**Results for point defects in crystals that contain vanadium: distance to the site's neighbours, density of states near the Fermi level and substitution energy**

For 12 point defects in crystals that contain vanadium, distance to the site's neighbours, density of states near the Fermi level and substitution energy were calculated with PBEsol in VASP 6.6.1 and are tabulated below.

| crystal | crystal structure | defect | mean distance to neighbours (Å) | DOS within 0.4 eV of the Fermi level (states/eV per atom) | substitution energy (eV) |
|---|---|---|---|---|---|
| VO2 | P4_2/mnm | Ta-doped, +1.6% biaxial strain in the (001) plane, cell of 24 atoms | 1.98 | 0.470 | -1.6 |
| V2N | P-31m | O-doped, cell of 27 atoms | 2.00 | 0.633 | -0.7 |
| V2N3 | P-3m1 | Mo-doped, cell of 35 atoms | 2.06 | 0.457 | 1.1 |
| TaVC2 | I4_1/amd | Mo-doped, cell of 32 atoms | 2.16 | 0.506 | 1.2 |
| Nb2VCN2 | P-6m2 | Sb-doped, cell of 24 atoms | 2.28 | 0.438 | 5.9 |
| Zr3VC4 | Pm-3m | Ta-doped, cell of 32 atoms | 2.30 | 0.347 | -1.6 |
| VAlFe2 | Heusler | Zn-doped, cell of 32 atoms | 2.49 | 0.383 | 1.4 |
| TiVSi4 | P2_1/m | Cr-doped, cell of 24 atoms | 2.56 | 0.456 | 0.8 |
| Hf2V2SiGe | P4mm | Mo-doped, cell of 24 atoms | 2.59 | 0.441 | 0.2 |
| VRh | P4/mmm | Ni-doped, cell of 32 atoms | 2.61 | 1.067 | 0.4 |
| Ti3VSi8 | C222 | Ta-doped, cell of 24 atoms | 2.68 | 0.309 | 0.3 |
| HfV2 | cubic Laves | Mn-doped, cell of 24 atoms | 2.94 | 1.708 | 0.5 |

Across these crystals, the substitution energy says little about the distance to the site's neighbours. The distance to the site's neighbours spans from 1.98 Å for Ta-doped VO2 to 2.94 Å for Mn-doped HfV2. The energies given are for neutral defects and for exchange of atoms with the pure elements.